# Calculated elastic constant C13 and lattice parameter a of crystals of space group P3m1 that contain carbon

Using MACE-MPA-0 as implemented in MACE, we computed the elastic constant C13 and lattice parameter a of 13 crystals of space group P3m1 that contain carbon. The table below summarizes these values. These results do not indicate whether each crystal can be made in practice, and some of the structures exist only on paper.

| crystal | C13 (GPa) | a (Å) |
|---|---|---|
| TaV4CN4 | 180.7 | 2.84 |
| Ta2V3CN4 | 147.7 | 2.90 |
| NbV5C3N3 | 228.9 | 2.98 |
| HfWCN | 124.4 | 3.01 |
| Ti3Al2Mo3C4 | 126.9 | 3.05 |
| Ti2SnCN2 | 110.4 | 3.15 |
| Si5PbC6 | 107.0 | 3.16 |
| HfNb2CN2 | 249.9 | 3.21 |
| Hf2NbC2N | 168.1 | 3.24 |
| V7GeSnC7 | 82.9 | 3.37 |
| Ge3Sn5C4 | 44.3 | 3.51 |
| SnPb3C4 | 40.9 | 3.72 |
| Ge7C | 34.7 | 3.87 |

The lattice parameter a and the elastic constant C13 largely run against each other, so a larger lattice parameter a mostly comes with a lower elastic constant C13. The trend does not hold for HfNb2CN2 and Ta2V3CN4. Although the lattice parameter a of HfNb2CN2, 3.21 Å, is larger than that of Ta2V3CN4, 2.90 Å, its elastic constant C13 is higher, at 249.9 GPa against 147.7 GPa.

Another case that runs against the trend involves Hf2NbC2N and HfWCN. Although the lattice parameter a of Hf2NbC2N is larger (3.24 Å versus 3.01 Å), its elastic constant C13 (168.1 GPa) is higher than that of HfWCN (124.4 GPa). The values of the lattice parameter a span from 2.84 Å, found for TaV4CN4, to 3.87 Å, found for Ge7C. NbV5C3N3 and HfWCN have nearly the same lattice parameter a (2.98 Å and 3.01 Å), but their elastic constant C13 differs clearly, at 228.9 GPa and 124.4 GPa. Of the entries, 3 crystals contain germanium, and their mean lattice parameter a is 3.58 Å, whereas the remaining crystals average 3.13 Å.